For 11 crystals of two elements, we calculated the density of states near the Fermi level and volume per atom with RPBE in GPAW, and the results are collected below.

| crystal | structure | DOS within 0.2 eV of the Fermi level (states/eV per atom) | volume per atom (Å³) |
|---|---|---|---|
| FeNi | CsCl type | 1.60 | 12.01 |
| Fe3Pt | Cu3Au type | 1.10 | 13.52 |
| IrMo | WC type | 0.81 | 15.13 |
| ScPd3 | Cu3Au type | 0.62 | 16.51 |
| PtPb | NiAs type | 0.53 | 23.58 |
| InP | WC type | 0.50 | 22.65 |
| LiAl2 | fluorite | 0.39 | 18.42 |
| HfRu | CsCl type | 0.23 | 17.44 |
| Si5Pb | P3m1 | 0.12 | 23.90 |
| Si3C | P-4m2 | 0.11 | 15.20 |
| YAs | rock salt | 0.10 | 25.28 |

Of all the entries, FeNi comes out with the highest density of states near the Fermi level (1.60 states/eV per atom) and YAs with the lowest density of states near the Fermi level (0.10 states/eV per atom). Broadly speaking, crystals whose density of states near the Fermi level is higher mostly have a smaller volume per atom. One exception is PtPb against Si3C: PtPb has the higher density of states near the Fermi level (0.53 states/eV per atom against 0.11 states/eV per atom), yet its volume per atom is larger, at 23.58 Å³ compared with 15.20 Å³.